Volume per atom and maximum atomic spin moment for crystals that contain indium

I computed volume per atom and maximum atomic spin moment for 14 crystals that contain indium with PBE+U, using VASP. The results are in the table. The mean atomic mass column comes straight from the formula.

| crystal | structure | volume per atom (Å³) | mean atomic mass (u) | max. spin moment of an atom (μB) |
|---|---|---|---|---|
| NaV2InO6 | C2/c | 16.3 | 33.6 | 0.0 |
| Sr3InNiO6 | R-3c | 14.1 | 48.4 | 1.5 |
| VIn2Ni3O8 | R-3m | 11.7 | 41.8 | 1.8 |
| InTlCo6O8 | I4/m | 13.1 | 50.0 | 2.6 |
| In2CoF8 | P2_1/c | 14.0 | 40.1 | 2.8 |
| Sr5Mn2InO10 | I4/mmm | 14.3 | 45.7 | 3.5 |
| Mn3Al2InO9 | Cmc2_1 | 10.8 | 31.8 | 3.8 |
| Sr2MnIn3O8 | P2_1 | 15.4 | 50.2 | 3.8 |
| Sr3InFeO6 | R-3c | 14.4 | 48.1 | 4.2 |
| Cs2In2Fe2O7 | P-31m | 15.4 | 55.3 | 4.3 |
| BaMn4InO7 | Cmc2_1 | 14.6 | 44.9 | 4.5 |
| EuInCu5 | R-3m | 16.7 | 83.5 | 6.7 |
| GdIn3Au3 | Pmmn | 23.3 | 156.1 | 7.0 |
| Gd5In4Pd2 | Pbam | 25.4 | 132.6 | 7.1 |

The maximum atomic spin moment ranges from 0.0 μB for NaV2InO6 to 7.1 μB for Gd5In4Pd2. A larger maximum atomic spin moment tends to go with a higher mean atomic mass, though not in every case. Mn3Al2InO9 and Sr3InNiO6 go against this. Mn3Al2InO9 has the larger maximum atomic spin moment (3.8 μB against 1.5 μB), yet its mean atomic mass is lower: 31.8 u against 48.4 u.